Calculated shear modulus, elastic constant C12 and longitudinal speed of sound for crystals of two elements

We used MACE 0.3.16 with MACE-MPA-0 to calculate the shear modulus, elastic constant C12 and longitudinal speed of sound of 12 crystals of two elements, and the table summarizes what came out.

| crystal | structure | shear modulus (GPa) | C12 (GPa) | longitudinal speed of sound (km/s) |
|---|---|---|---|---|
| Zn3Au | P-6m2 | 22 | 61 | 3.230 |
| NbP | I4_1md | 109 | 146 | 7.242 |
| V7Ru | I4/mmm | 67 | 198 | 6.564 |
| BN | wurtzite | 316 | 194 | 15.286 |
| NbNi3 | P6_3/mmc | 96 | 171 | 6.276 |
| RuSi | CsCl type | 119 | 188 | 7.414 |
| In3Rh2 | P-3m1 | 44 | 68 | 4.119 |
| ScRh5 | P6/mmm | 63 | 129 | 5.220 |
| LaMg | CsCl type | 23 | 30 | 3.976 |
| Co2Ag3 | R-3m | 41 | 114 | 4.235 |
| LaO | rock salt | 65 | 110 | 5.667 |
| Hg3P2 | Pn-3m | 12 | 40 | 2.753 |

On the whole, crystals with a higher longitudinal speed of sound also tend to have a higher elastic constant C12, although the trend is not without exceptions. RuSi and V7Ru go against this tendency: with a longitudinal speed of sound of 7.414 km/s, RuSi exceeds V7Ru (6.564 km/s) in this respect, yet its elastic constant C12, 188 GPa, is lower than that of V7Ru, 198 GPa. Across the table, the elastic constant C12 ranges from 30 GPa for LaMg to 198 GPa for V7Ru.